### Band gaps of crystals of space group I-4

This table lists the band gaps of 6 crystals of space group I-4. The values were calculated with PBE in CP2K. The crystal structures had been relaxed with PBEsol before these calculations. The mean atomic mass is not a calculated result. It follows directly from the chemical formula.

```
crystal     band gap (eV)  mean atomic mass (u)
ZrHfNbGeO8           0.00                  46.9
ZnCdNi4O8            0.00                  38.6
LiIn2AuSe4           0.34                  93.7
LiIn2CuSe4           0.46                  77.0
LiIn2AgSe4           0.83                  82.5
AlGa4N5              2.20                  37.6
```

In the series LiIn2CuSe4 0.46 eV, LiIn2AgSe4 0.83 eV, LiIn2AuSe4 0.34 eV, one element is replaced by the next one down its group. The band gap rises at some steps and falls at others. In this table, the mean atomic mass and the band gap are not clearly related.